## Surface energy and work function of films with (11-20) faces that contain selenium

Below are 7 films with (11-20) faces that contain selenium. For each, the surface energy and work function are given. The values come from LDA calculations in VASP.

| crystal | crystal structure | film | surface energy (J/m²) | work function (eV) |
|---|---|---|---|---|
| LuCoTeSe(11-20) | P3m1 | 5.6 Å | 1.06 | 4.05 |
| NaNbSeS(11-20) | P-6m2 | 5.1 Å | 1.27 | 4.19 |
| Pb3SeS2(11-20) | P-3m1 | 6.3 Å | 0.70 | 4.39 |
| TaPbSe2(11-20) | P-6m2 | 6.8 Å | 1.08 | 4.48 |
| Pb2TeSe(11-20) | R-3m | 6.6 Å | 0.61 | 4.66 |
| CrCuSe2(11-20) | R3m | 5.5 Å | 0.72 | 5.05 |
| AgAuSeS(11-20) | R3m | 8.0 Å | 0.28 | 5.96 |

AgAuSeS(11-20) has the largest work function in the table, 5.96 eV. LuCoTeSe(11-20) has the smallest work function, 4.05 eV. As a rule, the surface energy is lower where the work function is larger. The rule is not strict. An exception: NaNbSeS(11-20) has a larger work function than LuCoTeSe(11-20) (4.19 eV against 4.05 eV). Its surface energy is higher all the same (1.27 J/m² against 1.06 J/m²).